Crystals of space group P3m1: effective hole mass and effective electron mass

Listed here are effective hole mass and effective electron mass for 10 crystals of space group P3m1. They were obtained from calculations with FLEUR at the PBE level. Structures were taken from a prior relaxation with PBEsol. The mean atomic mass requires no calculation beyond the formula of each crystal.

| crystal | mean atomic mass (u) | hole mass (mₑ) | electron mass (mₑ) |
|---|---|---|---|
| Al2InSb3 | 89.0 | 0.120 | 0.05 |
| Zn2Cd2SeS3 | 66.3 | 0.362 | 0.13 |
| Zn3TeS2 | 64.6 | 0.243 | 0.13 |
| MgZnPI | 61.9 | 0.535 | 0.20 |
| CdZnS2 | 60.5 | 0.417 | 0.16 |
| Si3Ge | 39.2 | 0.203 | 0.28 |
| YAlN2 | 36.0 | 1.865 | 0.25 |
| AlGa2N3 | 34.7 | 0.468 | 0.21 |
| YScAlN3 | 33.8 | 0.432 | 0.28 |
| Si4SnC5 | 29.1 | 0.611 | 0.35 |

Crystals with a higher mean atomic mass tend to have a smaller effective electron mass, though not in every case. Si3Ge and AlGa2N3 do not follow this tendency. Si3Ge has the higher mean atomic mass (39.2 u against 34.7 u), but its effective electron mass (0.28 mₑ) is larger than that of AlGa2N3 (0.21 mₑ). Averaged over the 3 crystals that contain sulfur, the effective electron mass is 0.14 mₑ, against 0.23 mₑ for the remaining crystals.